Results for crystals that contain aluminium: formation energy and Debye temperature

The table lists the formation energy and Debye temperature of 18 crystals that contain aluminium, all calculated with MACE-MPA-0 in MACE.

```
crystal,structure,formation energy (eV/atom),elastic Debye temperature (K)
Al3In,Cu3Au type,0.145,235
Al2Ga2Sb3As,Pm,-0.206,261
AlIn5P6,P-4m2,-0.288,305
TaAl4W,Imma,-0.107,337
Al2In3P5,R3m,-0.361,348
AlGa2In2P5,R3m,-0.356,355
TiAlIr2,P4/mmm,-0.908,368
AlGaS3,R32,-0.738,393
AlNi2Si,P4/mmm,-0.512,397
AlInCu2O4,P-3m1,-1.644,400
MgAl,R-3m,0.030,410
Hf5Al2C3,R-3m,-0.806,425
GdAlO3,C2/m,-3.366,458
Sc2AlBiO6,R-3,-2.816,492
AlGaFe2Co4,P4/mmm,-0.290,515
LaSc2AlO6,R3,-3.422,518
YTiAl2O6,R3,-3.153,648
ScAlGa2N4,R3m,-0.777,703
```

Crystals with a higher Debye temperature mostly have a lower formation energy. Compare AlGaFe2Co4 and TiAlIr2: the Debye temperature is 515 K for AlGaFe2Co4 and 368 K for TiAlIr2, while the formation energy is −0.290 eV/atom and −0.908 eV/atom. Against the tendency, the formation energy of AlGaFe2Co4 is higher. Another exception appears for MgAl and Al2In3P5. The Debye temperature of MgAl is higher (410 K against 348 K), while its formation energy of 0.030 eV/atom is higher than the −0.361 eV/atom of Al2In3P5. The Debye temperature is highest for ScAlGa2N4 at 703 K and lowest for Al3In at 235 K. Among the 3 crystals that contain scandium, the Debye temperature averages 571 K. Outside this group the average is 390 K.

Whether each of these crystals can actually be made is not settled by such calculations, and some are known only on paper.